### Films with (10-10) faces: electron affinity and band gap

Calculated electron affinity and band gap (method PW91, code GPAW 26.7.0) are tabulated for 8 films with (10-10) faces. Structure relaxation was done separately, with PBE, before these calculations.

| crystal | crystal structure | film | electron affinity (eV) | band gap (eV) |
|---|---|---|---|---|
| Al4InN5(10-10) | – | 14 Å, In at the surface | 4.03 | 0.7 |
| Ga5InAs3P3(10-10) | P31m | 6.0 Å | 4.53 | 1.0 |
| CdZnS2(10-10) | P6_3mc | 10.4 Å | 4.57 | 1.2 |
| CdTe(10-10) | wurtzite | 12.1 Å | 4.13 | 1.2 |
| Al2GaB3P3N3(10-10) | P31m | 9.6 Å | 3.56 | 1.6 |
| ZnTe(10-10) | wurtzite | 3.8 Å | 3.40 | 2.1 |
| MgTe(10-10) | wurtzite | 8.0 Å | 3.40 | 2.5 |
| AlN(10-10) | – | 14 Å, Al at the surface | 2.98 | 2.7 |

CdZnS2(10-10) marks the upper end of the electron affinity range with 4.57 eV, and AlN(10-10) the lower end with 2.98 eV. Band gap and electron affinity mostly move in opposite directions in this set. Compare CdZnS2(10-10) and Al4InN5(10-10): band gap 1.2 eV and 0.7 eV, electron affinity 4.57 eV and 4.03 eV. Despite the larger band gap, CdZnS2(10-10) has the larger electron affinity.